For 12 crystals of space group R-3m, the table gives the maximum zone-centre phonon frequency without LO shift and minimum optical phonon frequency as calculated with r2SCAN using the unnamed code. Mean atomic masses come from the chemical formulas, not from the calculations.

| crystal | max. phonon at Γ, no LO shift (cm⁻¹) | mean atomic mass (u) | min. optical phonon at Γ (cm⁻¹) |
|---|---|---|---|
| CoAgO2 | 665 | 49.7 | 88 |
| LiScS2 | 372 | 29.0 | 180 |
| ZrTaGe2 | 248 | 104.4 | 124 |
| AgGaS2 | 402 | 60.4 | 55 |
| ZrNbC2 | 682 | 52.0 | 162 |
| CsCd4P3 | 274 | 84.4 | 37 |
| TiCrC2 | 748 | 31.0 | 160 |
| NaYO2 | 486 | 36.0 | 135 |
| BaHgS2 | 370 | 100.5 | 59 |
| Zr3Ge3N8 | 845 | 43.1 | 102 |
| Sn2Pb3Se5 | 154 | 125.4 | −36 |
| SiGe | 489 | 50.4 | 92 |

LiScS2 has the highest minimum optical phonon frequency in the table (180 cm⁻¹). The lowest belongs to Sn2Pb3Se5 (−36 cm⁻¹). In most cases, a crystal with a higher minimum optical phonon frequency has a lower mean atomic mass. ZrTaGe2 has a higher minimum optical phonon frequency than CoAgO2 (124 cm⁻¹ against 88 cm⁻¹). Its mean atomic mass, at 104.4 u, is nevertheless higher than the 49.7 u of CoAgO2. Negative entries in the phonon table stand for imaginary frequencies. An imaginary frequency indicates that the structure, as given, is not stable.